# Calculated work function and density of states near the Fermi level of single layers

All values below come from PBEsol calculations in GPAW 26.7.0 and give the work function and density of states near the Fermi level of 10 single layers. These calculations use structures relaxed earlier with PBE.

```
crystal   work function (eV)  DOS within 0.2 eV of the Fermi level (states/eV per atom)
ReMoTe4                 4.39                                                        0.4
MoSnTe4                 4.88                                                        0.6
ZrTaSe4                 5.00                                                        0.4
In2SnTe4                5.06                                                        0.3
GaSbTe3                 5.06                                                        0.4
TaSnSe4                 5.39                                                        0.4
NbMoSe4                 5.56                                                        0.6
Nb3Se2S4                5.91                                                        0.9
ZrSnSe4                 5.93                                                        0.2
MoSnS4                  5.99                                                        0.4
```

No clear trend links work function to density of states near the Fermi level in this table.